## Volume per atom and density of crystals of three elements from calculation

Calculations with PBE in VASP 6.6.1 supply the volume per atom and density of the 7 crystals of three elements gathered in the following table. Unlike the other columns, the mean atomic mass comes from the formula, not from the calculations.

```
crystal   structure  volume per atom (Å³)  mean atomic mass (u)  density (g/cm³)
B2AsH2         Fmmm                   8.7                  19.7             3.75
BeSnC        P4/nmm                  15.7                  46.6             4.92
HfTi2Ge3      P-6m2                  20.1                  82.0             6.79
Al3Sb2P      P4/mmm                  20.2                  59.2             4.88
LaAl3Ag        Cmcm                  21.2                  65.5             5.13
TiSn2Te4     P4/mmm                  31.3                 113.7             6.03
ScTeI4        F-43m                  35.1                 113.4             5.37
```

As a rule, the mean atomic mass tends to be higher where the density is higher. An exception appears with BeSnC and Al3Sb2P. Although BeSnC has the higher density (4.92 g/cm³ against 4.88 g/cm³), its mean atomic mass of 46.6 u is lower than the 59.2 u of Al3Sb2P. In terms of quantities per atom, density is the mean atomic mass divided by the volume per atom. Expressed in u and Å³, this ratio times 1.6605 yields g/cm³. Across the table, the density is highest for HfTi2Ge3 (6.79 g/cm³) and lowest for B2AsH2 (3.75 g/cm³).

PBE usually gives volumes slightly larger than measured, and so densities slightly too low.